Computed change in volume per atom and distance to the site's neighbours for cobalt-doped crystals

We calculate the change in volume per atom and distance to the site's neighbours of 9 cobalt-doped crystals with MACE-MPA-0, using MACE, and collect the results in the table below.

| crystal | crystal structure | defect | change in volume (%) | mean distance to neighbours (Å) |
|---|---|---|---|---|
| SiGe | zinc blende | Co-doped, cell of 32 atoms | -0.289 | 2.288 |
| Fe3Ni13 | P-6m2 | Co-doped, cell of 48 atoms | 0.075 | 2.498 |
| WSi2 | P6_222 | Co-doped, cell of 27 atoms | -0.396 | 2.562 |
| BiFeO3 | R3c | Co-doped, cell of 30 atoms | -0.290 | 2.129 |
| Ti2Cu | I4/mmm | Co-doped, cell of 27 atoms | -0.620 | 2.762 |
| SiC | P3m1 | Co-doped, cell of 40 atoms | -0.103 | 1.909 |
| Os | hcp | Co-doped, cell of 36 atoms | -0.624 | 2.703 |
| Na2PdC2 | P-3m1 | Co-doped, cell of 30 atoms | -1.196 | 1.872 |
| MnPt3 | Cu3Au type | Co-doped, cell of 32 atoms | -0.225 | 2.761 |

Of all crystals listed, Co-doped Fe3Ni13 shows the largest change in volume per atom, at 0.075 %, while Co-doped Na2PdC2 shows the smallest, at -1.196 %. Knowing the distance to the site's neighbours of a crystal here says little about its change in volume per atom.